For 9 crystals that contain sodium, the band gap and minimum optical phonon frequency were calculated with PBEsol using SIESTA 5.4.2, and the results are collected in the table below.

| crystal | structure | band gap (eV) | min. optical phonon at Γ (cm⁻¹) |
|---|---|---|---|
| NaAu | Fd-3m | 0.0 | 85.2 |
| NaO | P4_2/mmc | 0.0 | -780.1 |
| NaAgO | half-Heusler | 0.0 | 141.8 |
| NaMo3O9 | P6/mmm | 0.0 | -76.2 |
| BaNa2IN | P4/mmm | 0.0 | 50.9 |
| NaSrP | P-62m | 1.3 | 92.0 |
| NaHO | P2_1/m | 3.0 | -374.6 |
| Na2WO4 | spinel | 5.0 | 89.2 |
| Na2MgF4 | I4/mmm | 5.8 | -72.8 |

There is no evident relation in this table between the band gap of a crystal and its minimum optical phonon frequency. The highest minimum optical phonon frequency in the table belongs to NaAgO, at 141.8 cm⁻¹, while the lowest is that of NaO, at -780.1 cm⁻¹.

Band gaps calculated with PBEsol are usually smaller than measured values. By convention, imaginary phonon frequencies are reported in the table as negative numbers. Any such value signifies that the structure is unstable in this form.